# A table of band gap, volume per atom and maximum zone-centre phonon frequency without LO shift for crystals that contain zinc

We begin with a table of 8 crystals that contain zinc. It shows the band gap, volume per atom and maximum zone-centre phonon frequency without LO shift of each crystal, calculated in VASP 6.6.1 with PW91.

| crystal | structure | band gap (eV) | volume per atom (Å³) | max. phonon at Γ, no LO shift (cm⁻¹) |
|---|---|---|---|---|
| CdZnS2 | P-4m2 | 1.34 | 23.0 | 292 |
| ZnCdTe2 | P-4m2 | 0.71 | 32.8 | 160 |
| ZnCdSe2 | P-4m2 | 0.68 | 26.6 | 185 |
| MgZnSe2 | R-3m | 0.31 | 20.2 | 260 |
| TiZn | CsCl type | 0.00 | 15.5 | 217 |
| ZnCdO2 | P-4m2 | 0.00 | 14.5 | 476 |
| ZnGeN2 | R3m | 0.00 | 12.1 | 746 |
| Li3Zn | Fm-3m | 0.00 | 16.5 | 364 |

When we compare volume per atom and band gap, we find that the two tend to rise together: a larger volume per atom mostly goes with a larger band gap. The tendency does not hold for every pair. Compare ZnCdTe2 and CdZnS2: ZnCdTe2 has the larger volume per atom (32.8 Å³ against 23.0 Å³), while its band gap is smaller (0.71 eV against 1.34 eV). The 4 crystals that contain cadmium have a mean band gap of 0.68 eV, while the others have a mean of 0.08 eV.